# Calculated transverse speed of sound, volume per atom, elastic constant C11 and minimum optical phonon frequency of crystals that contain zinc

This table gives calculated transverse speed of sound, volume per atom, elastic constant C11 and minimum optical phonon frequency for 14 crystals that contain zinc. The calculations used PBE and were run in the unnamed plane-wave code.

| crystal | structure | transverse speed of sound (km/s) | volume per atom (Å³) | C11 (GPa) | min. optical phonon at Γ (cm⁻¹) |
|---|---|---|---|---|---|
| LaZnSbS | P4/nmm | 1.44 | 25.68 | 62.2 | 43.97 |
| MgZn2CdTe4 | P-4m2 | 1.82 | 32.36 | 64.6 | 36.36 |
| Zn3Cd3Se5S | P3m1 | 1.94 | 25.97 | 75.8 | 24.06 |
| Mg3Zn3TeSe3S2 | P31m | 2.27 | 24.98 | 78.8 | 55.26 |
| LiZnCu2 | P4/mmm | 2.31 | 12.70 | 103.4 | 144.75 |
| ZnNiSn2 | P-3m1 | 2.10 | 19.75 | 115.8 | 110.34 |
| MnZn3 | Cu3Au type | 2.49 | 13.84 | 120.0 | 139.53 |
| ZnBe3Te2S2 | R3m | 3.10 | 19.99 | 124.1 | 56.93 |
| Y2ZnPt | P4/mmm | 2.11 | 22.19 | 130.1 | 81.76 |
| ZnCuO2 | P3m1 | 2.40 | 11.99 | 178.7 | 79.24 |
| MgZnO2 | P-4m2 | 3.26 | 12.25 | 203.2 | 180.05 |
| Zn2RhRu | Heusler | 2.47 | 13.82 | 208.5 | 134.62 |
| HfZnFe2O6 | R3 | 2.77 | 11.01 | 276.9 | 109.63 |
| Mg4ZnO5 | R-3m | 4.84 | 9.73 | 304.8 | 102.58 |

As a rule, though with some exceptions, the volume per atom is smaller for crystals whose elastic constant C11 is higher. Against this tendency, the volume per atom of Y2ZnPt is larger than that of LiZnCu2, 22.19 Å³ as opposed to 12.70 Å³, even though Y2ZnPt has the higher elastic constant C11 of the two (130.1 GPa as opposed to 103.4 GPa). Among these crystals, Mg4ZnO5 shows the highest elastic constant C11 (304.8 GPa), while LaZnSbS shows the lowest (62.2 GPa). A mean elastic constant C11 of 240.9 GPa is found for the 4 crystals that contain oxygen, against 108.3 GPa for all others in the table.

With PBE, calculated volumes tend to be slightly too large, which makes densities slightly too low.